Calculated defect formation energy, maximum shift of a host atom and outward shift of the neighbours of silicon vacancies

The table lists the defect formation energy, maximum shift of a host atom and outward shift of the neighbours of 14 silicon vacancies, calculated with PBEsol in the unnamed plane-wave code.

```
crystal,crystal structure,defect,defect formation energy (eV),max. shift of a host atom (Å),mean outward shift of neighbours (Å)
Si9C,R3m,"Si vacancy (site 6 of 9), cell of 39 atoms",2.765,0.917,-0.359
Si14SnC,P-42m,"Si vacancy (site 3 of 5), cell of 31 atoms",2.803,0.628,-0.352
SiGe3,P-4m2,"Si vacancy, cell of 31 atoms",2.689,0.372,-0.345
Si5C,I-4m2,"Si vacancy (site 2 of 3), cell of 53 atoms",0.854,0.485,-0.345
RuWSi,P-62m,"Si vacancy (9-fold site), cell of 26 atoms",3.154,0.410,-0.152
W2MoSi6,C2/m,"Si vacancy (next to 2 Mo, 5 Si and 3 W), cell of 26 atoms",3.051,0.113,-0.023
TiPtSi2,Pm,"Si vacancy (site 1 of 8), cell of 31 atoms",2.113,0.215,-0.017
CoNiSi2,Pmc2_1,"Si vacancy (next to 2 Co, 4 Ni and 2 Si), cell of 31 atoms",3.333,0.142,-0.007
TaWSi4,Cmmm,"Si vacancy (next to 5 Si, 3 Ta and 2 W), cell of 35 atoms",3.330,0.082,-0.007
La2CuIr4Si3,P-4m2,"Si vacancy (5-fold site), cell of 29 atoms",3.965,0.524,0.071
SiGeO4,Cmmm,"Si vacancy, cell of 23 atoms",14.341,0.190,0.123
Si3GeO8,P2/m,"Si vacancy (site 1 of 2), cell of 47 atoms",14.372,0.185,0.126
NbWSi2C4,P3m1,"Si vacancy (site 1 of 2), cell of 31 atoms",6.192,0.221,0.190
Si4SnC5,Cm,"Si vacancy (site 3 of 4), cell of 29 atoms",7.974,0.242,0.220
```

A higher defect formation energy mostly goes with a larger outward shift of the neighbours, though not in every case. Exceptions exist. One is the Si vacancy in Si14SnC, whose defect formation energy of 2.803 eV is higher than the 2.113 eV of the Si vacancy in TiPtSi2, while its outward shift of the neighbours of -0.352 Å is smaller than the -0.017 Å of the Si vacancy in TiPtSi2. The mean defect formation energy is 10.467 eV among the 3 crystals that contain germanium and 3.594 eV among the rest. The defect formation energy is highest for the Si vacancy in Si3GeO8, at 14.372 eV, and lowest for the Si vacancy in Si5C, at 0.854 eV. The defects are neutral, and their energies refer to atoms exchanged with the pure elements.